### Mean nearest-neighbour distance and band gap of crystals of space group Imm2

What follows is a table of mean nearest-neighbour distance and band gap for 12 crystals of space group Imm2, computed with r2SCAN in VASP. The mean atomic mass is fixed by the formula, so it is not something the calculations produced.

| crystal | mean nearest-neighbour distance (Å) | mean atomic mass (u) | band gap (eV) |
|---|---|---|---|
| W2SiGeO8 | 1.8377 | 50 | 0.6 |
| ScGa2InO6 | 1.9811 | 40 | 2.9 |
| TiNbVN3 | 2.0895 | 39 | 0.0 |
| TiMoN2 | 2.1531 | 43 | 0.0 |
| ZrHf4CN4 | 2.2520 | 87 | 0.0 |
| ZrHf4C4N | 2.2875 | 87 | 0.0 |
| Zn2Cd3Te5 | 2.7175 | 111 | 1.3 |
| Al2In3Sb5 | 2.7326 | 101 | 0.7 |
| AlIn2As2N | 2.3296 | 70 | 0.0 |
| Al4AgAu3O8 | 1.9607 | 58 | 1.0 |
| TaSi4C5 | 1.9009 | 35 | 0.0 |
| ScHfW2Mo2 | 2.8226 | 131 | 0.0 |

As a rough guide, the crystals whose mean nearest-neighbour distance is larger are mostly also the ones whose mean atomic mass is higher. An example that does not fit is TiNbVN3, whose mean nearest-neighbour distance of 2.0895 Å is larger than the 1.8377 Å of W2SiGeO8, while its mean atomic mass, at 39 u, is lower than the 50 u of W2SiGeO8. TiMoN2 and Al4AgAu3O8 go against the trend as well. The mean nearest-neighbour distance of TiMoN2 is larger (2.1531 Å compared with 1.9607 Å), but its mean atomic mass (43 u) is lower than that of Al4AgAu3O8 (58 u). Of the crystals in the table, ScHfW2Mo2 has the largest mean nearest-neighbour distance (2.8226 Å) and W2SiGeO8 the smallest mean nearest-neighbour distance (1.8377 Å).